**Values of minimum direct gaps in crystals of three elements**

The following table gives calculated minimum direct gaps for 10 crystals of three elements. The calculations used WC as implemented in Elk 10.4.9. The calculations start from structures that had already been relaxed with r2SCAN. The mean atomic mass is given by the composition alone and requires no calculation of the crystal.

```
crystal,minimum direct gap (eV),mean atomic mass (u)
Sn2SeS3 (R-3m),0.707,69
Al3Sb2As (I-4m2),0.857,67
B3Sb2As (Imm2),1.199,58
LiBeSb (P6_3mc),1.307,46
LiMgSb (P6_3mc),1.317,51
MgGeO2 (R-3m),1.413,32
YCuS2 (P-4m2),1.555,54
Zn4SeS3 (P-43m),1.690,55
BaTiO3 (cubic perovskite),1.871,47
ZnSiN2 (R-3m),2.800,30
```

On the whole, the mean atomic mass falls as the minimum direct gap rises, though the trend admits exceptions. Take Zn4SeS3 and LiBeSb. The minimum direct gap of Zn4SeS3 is larger, 1.690 eV against 1.307 eV, but its mean atomic mass, 55 u, is higher than that of LiBeSb, 46 u. The minimum direct gap is largest for ZnSiN2, with 2.800 eV, and smallest for Sn2SeS3, with 0.707 eV.